## Calculated formation energy, density and maximum zone-centre phonon frequency without LO shift for crystals that contain iridium

The unnamed code was used to calculate formation energy, density and maximum zone-centre phonon frequency without LO shift at the HSE06 level for 21 crystals that contain iridium, and the table reports the values obtained. The mean atomic mass follows from the chemical formula and is therefore not an output of the calculations.

```json
[
  {"crystal": "IrWO4", "structure": "Cmmm", "formation energy (eV/atom)": -1.38, "density (g/cm³)": 11.2, "max. phonon at Γ, no LO shift (cm⁻¹)": 805.2, "mean atomic mass (u)": 73.34},
  {"crystal": "AlIrO4", "structure": "I4_1md", "formation energy (eV/atom)": -1.65, "density (g/cm³)": 8.1, "max. phonon at Γ, no LO shift (cm⁻¹)": 799.4, "mean atomic mass (u)": 47.20},
  {"crystal": "InIrO4", "structure": "I4_1md", "formation energy (eV/atom)": -0.91, "density (g/cm³)": 8.8, "max. phonon at Γ, no LO shift (cm⁻¹)": 780.6, "mean atomic mass (u)": 61.84},
  {"crystal": "GaIrO4", "structure": "I4_1md", "formation energy (eV/atom)": -1.13, "density (g/cm³)": 8.9, "max. phonon at Γ, no LO shift (cm⁻¹)": 776.7, "mean atomic mass (u)": 54.32},
  {"crystal": "IrRuO4", "structure": "Cmmm", "formation energy (eV/atom)": -0.88, "density (g/cm³)": 9.6, "max. phonon at Γ, no LO shift (cm⁻¹)": 737.1, "mean atomic mass (u)": 59.55},
  {"crystal": "Ta2Al3Ir", "structure": "P6_3/mmc", "formation energy (eV/atom)": -0.69, "density (g/cm³)": 11.6, "max. phonon at Γ, no LO shift (cm⁻¹)": 543.3, "mean atomic mass (u)": 105.84},
  {"crystal": "NiIrSi2", "structure": "Pmc2_1", "formation energy (eV/atom)": -0.70, "density (g/cm³)": 9.8, "max. phonon at Γ, no LO shift (cm⁻¹)": 455.1, "mean atomic mass (u)": 76.77},
  {"crystal": "Al4GaIr5", "structure": "P4/mmm", "formation energy (eV/atom)": -1.04, "density (g/cm³)": 14.1, "max. phonon at Γ, no LO shift (cm⁻¹)": 450.9, "mean atomic mass (u)": 113.88},
  {"crystal": "Al2Ir", "structure": "P-62m", "formation energy (eV/atom)": -0.92, "density (g/cm³)": 9.5, "max. phonon at Γ, no LO shift (cm⁻¹)": 444.7, "mean atomic mass (u)": 82.06},
  {"crystal": "NbAl5Ir2", "structure": "I4/mmm", "formation energy (eV/atom)": -0.81, "density (g/cm³)": 8.6, "max. phonon at Γ, no LO shift (cm⁻¹)": 395.4, "mean atomic mass (u)": 76.53},
  {"crystal": "Al7Ir", "structure": "Cmmm", "formation energy (eV/atom)": -0.27, "density (g/cm³)": 5.2, "max. phonon at Γ, no LO shift (cm⁻¹)": 389.8, "mean atomic mass (u)": 47.64},
  {"crystal": "TiAl5Ir", "structure": "P4/mmm", "formation energy (eV/atom)": -0.63, "density (g/cm³)": 5.5, "max. phonon at Γ, no LO shift (cm⁻¹)": 369.8, "mean atomic mass (u)": 53.57},
  {"crystal": "AlNiCuIr", "structure": "Pmmm", "formation energy (eV/atom)": -0.45, "density (g/cm³)": 11.5, "max. phonon at Γ, no LO shift (cm⁻¹)": 365.9, "mean atomic mass (u)": 85.36},
  {"crystal": "Ti5Ir3", "structure": "P4/mmm", "formation energy (eV/atom)": -0.89, "density (g/cm³)": 11.3, "max. phonon at Γ, no LO shift (cm⁻¹)": 364.8, "mean atomic mass (u)": 102.00},
  {"crystal": "Ta3Ir", "structure": "Pm-3n", "formation energy (eV/atom)": -0.61, "density (g/cm³)": 18.0, "max. phonon at Γ, no LO shift (cm⁻¹)": 286.1, "mean atomic mass (u)": 183.77},
  {"crystal": "TiIr", "structure": "Pmma", "formation energy (eV/atom)": -1.00, "density (g/cm³)": 13.3, "max. phonon at Γ, no LO shift (cm⁻¹)": 273.6, "mean atomic mass (u)": 120.04},
  {"crystal": "MnCoIrGe", "structure": "F-43m", "formation energy (eV/atom)": -0.47, "density (g/cm³)": 11.9, "max. phonon at Γ, no LO shift (cm⁻¹)": 261.1, "mean atomic mass (u)": 94.68},
  {"crystal": "Cu2Ir", "structure": "CdI2 type", "formation energy (eV/atom)": 0.07, "density (g/cm³)": 13.8, "max. phonon at Γ, no LO shift (cm⁻¹)": 237.3, "mean atomic mass (u)": 106.44},
  {"crystal": "IrMo", "structure": "Pmma", "formation energy (eV/atom)": -0.35, "density (g/cm³)": 16.5, "max. phonon at Γ, no LO shift (cm⁻¹)": 226.0, "mean atomic mass (u)": 144.09},
  {"crystal": "NbRhIr2", "structure": "P4/mmm", "formation energy (eV/atom)": -0.76, "density (g/cm³)": 16.6, "max. phonon at Γ, no LO shift (cm⁻¹)": 220.2, "mean atomic mass (u)": 145.06},
  {"crystal": "In2Ir", "structure": "I4/mcm", "formation energy (eV/atom)": -0.27, "density (g/cm³)": 11.6, "max. phonon at Γ, no LO shift (cm⁻¹)": 207.9, "mean atomic mass (u)": 140.62}
]
```

Density ranges from 5.2 g/cm³ for Al7Ir to 18.0 g/cm³ for Ta3Ir. On the whole, density follows mean atomic mass. Entries with a higher mean atomic mass mostly show a higher density.

Compare Al2Ir (mean atomic mass 82.06 u, density 9.5 g/cm³) with IrWO4 (mean atomic mass 73.34 u, density 11.2 g/cm³). Here the crystal with the higher mean atomic mass has the lower density. The volume per atom is 14.373 Å³ for Al2Ir and 10.906 Å³ for IrWO4. This difference accounts for the lower density of Al2Ir, despite its heavier atoms, because density equals mean atomic mass over volume per atom. For AlIrO4 8.1 g/cm³, GaIrO4 8.9 g/cm³, InIrO4 8.8 g/cm³, which differ only in one element from successive periods of the same group, the density follows no single trend. Mean density: 9.3 g/cm³ for the 8 crystals that contain aluminium, 12.4 g/cm³ for the remaining crystals.